For 12 crystals of four elements we tabulate the band gap and volume per atom. These are computed results, obtained with PBEsol using Quantum ESPRESSO 7.5.

```
crystal                band gap (eV)  volume per atom (Å³)
GaPb2SbO6 (P4/mmm)               0.6                12.529
NbRuCN (P-6m2)                   0.0                11.819
BaZnFeH6 (F-43m)                 1.4                10.036
Ba2ScBiO6 (Fm-3m)                1.8                14.592
VPtSiGe (Pm)                     0.0                14.791
AlBSbN (Pmm2)                    0.0                14.442
Zr2HfTiO8 (C222)                 3.1                13.332
Hf4Al2CN (P-3m1)                 0.0                15.831
RbLaSn2O6 (I-42m)                1.5                13.471
K2TiAg2Te4 (P4_2/mcm)            0.8                31.597
Rb2InAgCl6 (Fm-3m)               0.8                27.340
SrLi2Nb2O7 (I4/mmm)              1.6                11.692
```

The volume per atom and the band gap show no obvious connection across these crystals. Compare NbRuCN and SrLi2Nb2O7: their volumes per atom are almost equal, at 11.819 Å³ and 11.692 Å³, whereas their band gaps differ markedly, at 0.0 eV and 1.6 eV. Averaged over the 5 crystals that contain oxygen, the band gap is 1.7 eV. For the remaining crystals it is 0.4 eV.